**Table of volume per atom and density for crystals that contain silver**

Calculated values of volume per atom and density for 18 crystals that contain silver follow. Method: WC, program: SIESTA. Unlike the other columns, mean atomic mass follows directly from the formula.

```
crystal      structure  mean atomic mass (u)  volume per atom (Å³)  density (g/cm³)
AgS4I           I4_1/a                  60.5                26.769            3.753
AlAgTe2           P3m1                  97.5                26.718            6.060
AgS4Br          I4_1/a                  52.7                25.450            3.436
Ca3Ag3Sb2As      P-62m                  84.7                23.221            6.057
AlAgSe2           R-3m                  73.2                22.870            5.315
ZnAg2SnS4         Aem2                  66.0                22.811            4.805
ZnAg2SnS4         Ama2                  66.0                22.799            4.808
Ga2AgAsS2        I-4m2                  64.4                22.069            4.845
AgBiS2            R-3m                  95.2                21.447            7.374
InAgS2          I4/mcm                  71.7                20.211            5.891
Ag3Sn             Imm2                 110.6                18.432            9.962
CuAgAuSn         F-43m                 121.8                17.138           11.799
AgAu3           I4/mmm                 174.7                17.002           17.062
Ti3Ag5            Amm2                  85.4                16.617            8.531
AgMo3             Cmmm                  98.9                15.836           10.373
Ag2AuPd3          Amm2                 122.0                15.779           12.838
Mg2Cu3Ag          R-3m                  57.9                15.201            6.320
Cu7AgO4           P2/m                  51.4                12.976            6.577
```

Crystals with a larger volume per atom mostly have a lower density. Counterexample: AlAgTe2, volume per atom 26.718 Å³, density 6.060 g/cm³, against ZnAg2SnS4 (Ama2), volume per atom 22.799 Å³, density 4.808 g/cm³. The volume per atom is larger for AlAgTe2, the density higher.

The higher density of AlAgTe2 comes from the mass of its atoms alone. Its mean atomic mass is 97.5 u, compared with 66.0 u for ZnAg2SnS4 (Ama2), and this more than makes up for its larger volume per atom. The volume per atom is largest for AgS4I at 26.769 Å³ and smallest for Cu7AgO4 at 12.976 Å³.